Table of maximum shift of a host atom and defect formation energy for point defects in crystals that contain hafnium

The table below lists maximum shift of a host atom and defect formation energy for 15 point defects in crystals that contain hafnium, calculated with SevenNet-0+D3(BJ) in SevenNet 0.13.0.

```
crystal,crystal structure,defect,max. shift of a host atom (Å),defect formation energy (eV)
ZrHfGe2O8,I-4,"Ge vacancy (site 1 of 2), cell of 23 atoms",0.16,11.452
HfSnSe3S,P3m1,"O interstitial, cell of 25 atoms",1.33,-1.621
BaSrHf2O6,Cmmm,"Sr interstitial, cell of 31 atoms",1.21,5.785
Hf3SnO8,P-43m,"O interstitial, cell of 25 atoms",1.10,1.525
Hf2SiGeO8,I-4,"Ge-on-Hf antisite (site 1 of 2), cell of 24 atoms",0.23,7.680
SrHfO3,Pnma,"Sr vacancy, cell of 39 atoms",0.23,8.635
Li2HfF6,P-31m,"N interstitial, cell of 28 atoms",0.89,6.233
HfS2,CdI2 type,"Hf interstitial, cell of 28 atoms",0.33,2.522
HfSnSe4,P-3m1,"Cu interstitial, cell of 25 atoms",0.23,0.207
Hf3SeS5,P3m1,"S vacancy (site 2 of 5), cell of 35 atoms",0.12,3.382
ZrHf3S8,P-3m1,"H interstitial, cell of 37 atoms",0.13,0.351
BaHf2PbO6,Pmm2,"Hf vacancy, cell of 29 atoms",1.00,14.555
HfSeS,P3m1,"Se-on-S antisite, +1.5% biaxial strain in the (0001) plane, cell of 27 atoms",0.05,0.479
ZrHfO4,P-4m2,"Hf vacancy, cell of 23 atoms",0.38,16.323
Hf2PtS6,P-3m1,"Hf-on-Pt antisite, cell of 36 atoms",0.13,-2.907
```

Of all entries, the Hf vacancy in ZrHfO4 shows the highest defect formation energy (16.323 eV) and the Hf-on-Pt antisite in Hf2PtS6 the lowest (-2.907 eV). There is no clear link between maximum shift of a host atom and defect formation energy in this set.